## Computed change in volume per atom and distance to the site's neighbours for a set of iodine-doped crystals

The table below lists the change in volume per atom and distance to the site's neighbours of 11 iodine-doped crystals, all calculated with r2SCAN in the unnamed code.

| crystal | crystal structure | defect | change in volume (%) | mean distance to neighbours (Å) |
|---|---|---|---|---|
| Mo3Te4 | R-3 | I-doped, cell of 28 atoms | 0.228 | 2.794 |
| BeSe | zinc blende | I-doped, cell of 54 atoms | 1.095 | 2.520 |
| ZnAg2SiTe4 | I-4 | I-doped, cell of 40 atoms | 1.186 | 2.921 |
| Zn2TeSe | P3m1 | I-doped, cell of 36 atoms | 1.653 | 2.847 |
| YBi2BrO4 | P4/mmm | I-doped, cell of 32 atoms | 1.752 | 3.727 |
| Zn3SeS2 | P3m1 | I-doped, cell of 48 atoms | 1.808 | 2.838 |
| CuRh2Se4 | spinel | I-doped, cell of 28 atoms | 2.003 | 2.662 |
| HgTe | zinc blende | I-doped, cell of 32 atoms | 2.160 | 3.197 |
| Cu2ZnSnSe4 | I-4 | I-doped, cell of 40 atoms | 2.237 | 2.804 |
| ZnHg3Se2S2 | Pmm2 | I-doped, cell of 32 atoms | 3.344 | 3.078 |
| GaCuS2 | Cm | I-doped, −1% biaxial strain in the (10-10) plane, cell of 32 atoms | 3.546 | 2.735 |

No clear link between change in volume per atom and distance to the site's neighbours emerges from these rows. Among the 6 crystals that contain selenium, the mean distance to the site's neighbours is 2.792 Å, compared with 3.075 Å among the others. Of all the crystals listed, I-doped YBi2BrO4 has the largest distance to the site's neighbours (3.727 Å) and I-doped BeSe the smallest distance to the site's neighbours (2.520 Å).